# Single layers: electron affinity, band gap and ionisation energy

In the following table, 18 single layers are compared by their electron affinity, band gap and ionisation energy. These values come from calculations with r2SCAN+rVV10 in VASP. Before these calculations, the crystal structures were relaxed with r2SCAN, which is another method.

| crystal | electron affinity (eV) | band gap (eV) | ionisation energy (eV) |
|---|---|---|---|
| MgI2 | 2.419 | 4.3 | 6.689 |
| ZnI2 | 3.073 | 3.3 | 6.348 |
| CdI2 | 3.463 | 3.2 | 6.626 |
| PbI2 | 3.795 | 2.9 | 6.702 |
| ScTeCl | 4.933 | 2.3 | 7.257 |
| Mo2SeS3 | 4.300 | 1.7 | 5.974 |
| PtSnS4 | 4.960 | 1.5 | 6.420 |
| HfPt2SnS8 | 5.312 | 1.3 | 6.583 |
| FeCl3 | 6.555 | 1.2 | 7.789 |
| Zr2SeS3 | 5.272 | 1.2 | 6.482 |
| W2Te3S | 3.809 | 1.2 | 4.974 |
| Zr2Se3S | 5.169 | 1.0 | 6.182 |
| PbAsSe | 5.032 | 1.0 | 5.998 |
| ZrHfTeSe2S | 4.955 | 0.4 | 5.347 |
| Zr3HfTe2Se4S2 | 4.993 | 0.4 | 5.377 |
| Zr2TeSe2S | 5.024 | 0.4 | 5.405 |
| Hf2TiSe6 | 5.364 | 0.4 | 5.744 |
| TiSnS4 | 6.363 | 0.4 | 6.741 |

Although the electron affinity of PbI2 (3.795 eV) is almost equal to that of W2Te3S (3.809 eV), the band gap differs clearly: 2.9 eV against 1.2 eV. In most cases, a crystal with a larger electron affinity has a smaller band gap. An exception is HfPt2SnS8: its electron affinity is larger than that of ZrHfTeSe2S (5.312 eV against 4.955 eV), yet its band gap is larger (1.3 eV against 0.4 eV). The 4 crystals that contain iodine have a mean band gap of 3.4 eV, while the others have a mean band gap of 1.0 eV.